## Crystals that contain phosphorus, calculated volume per atom and density

Table lists 12 crystals that contain phosphorus with volume per atom and density, calculated with GFN1-xTB in tblite.

```
crystal               volume per atom (Å³)  density (g/cm³)
Ga2In3As3P2 (R3m)                     25.3              5.1
Ga6SbAs3P2 (Cm)                       24.2              4.7
Al2Ga5As6P (R3m)                      23.1              4.5
Al4In3As4P3 (R3m)                     23.5              4.3
GaInP2 (Pmn2_1)                       24.1              4.3
Al3Ga3As4P2 (Pmn2_1)                  22.4              4.0
Ga5AsP4 (R3m)                         22.8              4.0
Al6GaAs6P (R3m)                       21.9              3.9
Al2Ga3InP6 (C2)                       22.5              3.5
Al4InAs2P3 (R3m)                      22.4              3.4
Al5Ga2InAs2P6 (P1)                    22.3              3.4
Al2GaInP4 (I-42m)                     22.7              3.3
```

Where the density is higher, the volume per atom is mostly larger too. Al6GaAs6P vs Al2GaInP4: the density of Al6GaAs6P is higher (3.9 g/cm³ vs 3.3 g/cm³), its volume per atom smaller (21.9 Å³ vs 22.7 Å³). Contrary to the trend.

Relation used: density = mean atomic mass / volume per atom. Units: u over Å³, times 1.6605 for g/cm³. Crystals that contain aluminium: 8, mean density 3.8 g/cm³. All others: mean 4.5 g/cm³. Of all entries, Ga2In3As3P2 has the highest density and Al2GaInP4 the lowest (5.1 g/cm³ and 3.3 g/cm³).